# Crystals that contain copper: maximum zone-centre phonon frequency without LO shift, elastic constant C13, elastic constant C33 and minimum optical phonon frequency

These are my SevenNet-l3i5 results from SevenNet 0.13.0 for 10 crystals that contain copper, listing the maximum zone-centre phonon frequency without LO shift, elastic constant C13, elastic constant C33 and minimum optical phonon frequency of each.

| crystal | max. phonon at Γ, no LO shift (cm⁻¹) | C13 (GPa) | C33 (GPa) | min. optical phonon at Γ (cm⁻¹) |
|---|---|---|---|---|
| ZnCuO2 (P4/mmm) | 707 | 26.83 | 202.8 | −265.6 |
| In2Cu3Rh3 (R-3m) | 186 | 91.86 | 193.3 | 48.4 |
| Cu3Rh3Sn2 (R-3m) | 204 | 95.05 | 220.4 | 37.2 |
| CoNiCu4 (R-3m) | 264 | 112.96 | 122.7 | −26.1 |
| Al3CoCu (P3m1) | 356 | 83.01 | 246.7 | 147.5 |
| Cu3Ag2 (R-3m) | 247 | 78.74 | 172.0 | 44.7 |
| CuAu2Ge3 (P-3m1) | 202 | 72.21 | 144.0 | 21.5 |
| Cu3AuSn4 (P-3m1) | 190 | 58.47 | 110.8 | 47.4 |
| Ti2Al5Cu2Rh5 (P4mm) | 366 | 171.04 | 185.3 | 43.9 |
| Zr4CuHg (P4/mmm) | 170 | 91.74 | 105.3 | 54.5 |

- In this set, the elastic constant C13 and the minimum optical phonon frequency don't seem to be connected in any obvious way.
- I get the highest elastic constant C13 for Ti2Al5Cu2Rh5, 171.04 GPa, and the lowest elastic constant C13 for ZnCuO2, 26.83 GPa.
- The 3 crystals that contain rhodium have a mean elastic constant C13 of 119.32 GPa, the others one of 74.85 GPa.

Some frequencies in the table are negative. This is the usual way of writing imaginary frequencies, and their presence means the structure is not stable as given.